**Computed density and lattice parameter a for crystals of space group P4/mbm that contain lead**

We calculated the density and lattice parameter a of 7 crystals of space group P4/mbm that contain lead with MACE-MPA-0, using MACE, and the results are given below.

```
crystal	density (g/cm³)	a (Å)
SnPbO3	8.9	5.77
PbTiO3	8.0	5.62
Ca2Au2Pb	8.8	8.14
NbRuPb2O6	8.6	5.74
FeGePb	9.8	6.39
Sr2Pb3	7.4	8.46
HfPbO3	10.1	5.83
```

Across the table, the lattice parameter a gave no clear indication of the density.